PBE calculations performed in VASP 6.6.1 provide the mean nearest-neighbour distance and band gap of the 15 films that contain antimony collected here.

```
crystal,crystal structure,film,mean nearest-neighbour distance (Å),band gap (eV)
AuBiSb(111),–,"8 Å, Sb at the surface",3.0108,0.000
SrCd2Sb2(11-20),P-3m1,7.2 Å,2.9714,0.368
SnSb2(10-11),–,"11 Å, Sn at the surface",2.9345,0.000
CrSb2(101),I4/mcm,4.3 Å,2.9265,0.000
InSb(110),zinc blende,14.1 Å,2.8608,0.404
GaIn2Sb3(010),Imm2,13.8 Å,2.7633,0.245
In3Sb2As(100),I-4m2,4.6 Å,2.7381,0.861
Sb2Te2Se(010),Cm,8.4 Å,2.7321,0.918
Al2InSb3(11-20),P3m1,4.5 Å,2.6818,1.331
Mn2BiSb(11-20),P-6m2,4.2 Å,2.6787,0.000
Ga5Sb2As3(100),C2,4.7 Å,2.5863,0.000
FeSb2(010),Pnnm,9.8 Å,2.5626,0.000
Cu2Sb(100),P4/nmm,4.0 Å,2.5244,0.000
Al5Sb2As3(110),–,"10 Å, Sb at the surface",2.4889,0.280
Al3B3SbN5(11-20),–,"9 Å, Sb at the surface",1.6678,1.071
```

Band gap and mean nearest-neighbour distance do not appear to be related in any clear way here. Separating the 3 crystals that contain aluminium from the others gives mean band gaps of 0.894 eV and 0.233 eV, respectively.